Using Quantum ESPRESSO, the density of states near the Fermi level and Fermi velocity of 6 crystals that contain indium were calculated with PBE+D3. The results are tabulated below. All structures had previously been relaxed using PBEsol. Values of mean atomic mass are taken from the formula and were not calculated.

| crystal | DOS within 0.2 eV of the Fermi level (states/eV per atom) | mean Fermi velocity (×10⁵ m/s) | mean atomic mass (u) |
|---|---|---|---|
| InCuTe2 (R-3m) | 0.594 | 6.65 | 108 |
| ZnInAs (half-Heusler) | 0.321 | 8.37 | 85 |
| InAuTe2 (R-3m) | 0.551 | 7.88 | 142 |
| AgInTe2 (R-3m) | 0.528 | 6.40 | 119 |
| GaInAsN (R3m) | 0.325 | 4.24 | 68 |
| In2AsN (P3m1) | 0.194 | 3.61 | 80 |

The density of states near the Fermi level ranges from 0.194 states/eV per atom for In2AsN to 0.594 states/eV per atom for InCuTe2. Where the density of states near the Fermi level is higher, the mean atomic mass is usually higher too. One exception is given by InCuTe2 and InAuTe2, with values of density of states near the Fermi level of 0.594 states/eV per atom and 0.551 states/eV per atom and values of mean atomic mass of 108 u and 142 u. Here the crystal with the higher density of states near the Fermi level, InCuTe2, has the lower mean atomic mass. A mean density of states near the Fermi level of 0.558 states/eV per atom is found for the 3 crystals that contain tellurium. For the others, the mean is 0.280 states/eV per atom.